# Screening of crystals of space group R-3m by elastic constant C33 and c-axis lattice thermal conductivity at 300 K

Using GPAW 26.7.0 with PBEsol, we computed the elastic constant C33 and c-axis lattice thermal conductivity at 300 K for a set of 9 crystals of space group R-3m, listed in the table that follows.

| crystal | C33 (GPa) | c-axis lattice thermal conductivity at 300 K (W/(m K)) |
|---|---|---|
| RbBiSe2 | 58.13 | 1.3 |
| RbYS2 | 84.05 | 3.1 |
| RbLuTe2 | 54.62 | 1.6 |
| LiScS2 | 93.60 | 2.4 |
| Sr2AsBr | 41.33 | 1.0 |
| Ca2AsBr | 51.17 | 1.2 |
| CsScSe2 | 91.87 | 2.1 |
| Sr2PCl | 45.16 | 1.2 |
| CsLaSe2 | 58.98 | 1.4 |

- The highest elastic constant C33 belongs to LiScS2 and the lowest elastic constant C33 to Sr2AsBr, with 93.60 GPa and 41.33 GPa respectively.
- Crystals with a higher elastic constant C33 mostly have a higher c-axis lattice thermal conductivity at 300 K as well, though the trend is not strict.
- Compare RbBiSe2 with RbLuTe2: the elastic constant C33 is higher for RbBiSe2 (58.13 GPa against 54.62 GPa), while the c-axis lattice thermal conductivity at 300 K is lower (1.3 W/(m K) against 1.6 W/(m K)).